The table lists the change in volume per atom and density of states near the Fermi level of 15 point defects in crystals that contain silicon. All values were calculated with PBE in VASP.

| crystal | crystal structure | defect | change in volume (%) | DOS within 0.4 eV of the Fermi level (states/eV per atom) |
|---|---|---|---|---|
| WMoSi2Ge2 | P4mm | V-doped, cell of 24 atoms | −0.6 | 0.2 |
| SiSn2Pb | Pmm2 | 12.5% In | −0.4 | 0.2 |
| Si2Sn | Cm | 6.25% P | −0.1 | 0.2 |
| HfTaPd2Si4 | Pm | 12.5% Pt, −1% biaxial strain in the (100) plane | −0.1 | 0.4 |
| Si9GeC2 | P3m1 | 2.78% As | 0.2 | 0.1 |
| PdPt3Si3Ge | Pm | 16.7% Al | 0.2 | 0.3 |
| TiPtSi2 | Pmn2_1 | 25% Ta | 0.9 | 0.4 |
| NiPdSi2 | P2_1/m | Au-doped, cell of 32 atoms | 0.9 | 0.3 |
| Pt2Si | I4/mmm | Ge-doped, cell of 24 atoms | 1.0 | 0.3 |
| SiGe2Sn | Pm | 16.7% As | 1.2 | 0.2 |
| Si2Ge2C | R3m | Bi-doped, cell of 30 atoms | 2.3 | 0.2 |
| MoSi2 | I4/mmm | Sb-doped, cell of 27 atoms | 2.8 | 0.2 |
| NiSi2 | fluorite | Pd-doped, cell of 24 atoms | 2.9 | 0.3 |
| CoNiSi4 | Pmmn | Pt-doped, cell of 24 atoms | 3.6 | 0.2 |
| Ti2NiPtSi4 | Pm | 25% Bi | 12.7 | 0.7 |

Ti2NiPtSi4 with 25% Bi shows the largest change in volume per atom in the table, with 12.7 %. V-doped WMoSi2Ge2 lies at the other end, with −0.6 %. The density of states near the Fermi level varies without a clear dependence on the change in volume per atom. A mean change in volume per atom of 5.0 % is found for the 4 crystals that contain nickel. The other crystals give a mean of 0.7 %.